Ionisation energy, band gap and electron affinity for a set of sheets that contain chlorine

The table below lists the ionisation energy, band gap and electron affinity of 13 sheets that contain chlorine, as calculated with HSE06@PBE in GPAW 26.7.0. The calculations start from structures that had already been relaxed at the r2SCAN+D3(BJ) level.

```
crystal            form  ionisation energy (eV)  band gap (eV)  electron affinity (eV)
AlClO          3 layers                     8.9           7.46                   1.413
AlCl3          4 layers                     8.8           6.73                   2.016
YCl3           2 layers                     9.3           6.42                   2.833
Mg3ICl5    single layer                     7.9           6.15                   1.766
Zn3CdCl8   single layer                     8.7           5.74                   3.007
MgCd2Cl6       2 layers                     8.9           5.34                   3.542
CdCl2          3 layers                     8.9           5.01                   3.899
Cd3Br4Cl2  single layer                     8.2           4.60                   3.558
ZnGeCl6    single layer                     8.7           4.05                   4.656
Bi2BrClO2      2 layers                     7.9           3.33                   4.552
GaTeCl     single layer                     7.0           3.19                   3.842
Cd2I3Cl        3 layers                     6.9           2.89                   4.004
AgBiCl2O   single layer                     6.0           2.58                   3.464
```

The band gap ranges from 2.58 eV for AgBiCl2O to 7.46 eV for AlClO. For most pairs of crystals in the table, the one with the larger band gap also has the higher ionisation energy. An exception is Mg3ICl5 compared with CdCl2: its band gap is larger, 6.15 eV against 5.01 eV, yet its ionisation energy, 7.9 eV, is lower than the 8.9 eV of CdCl2.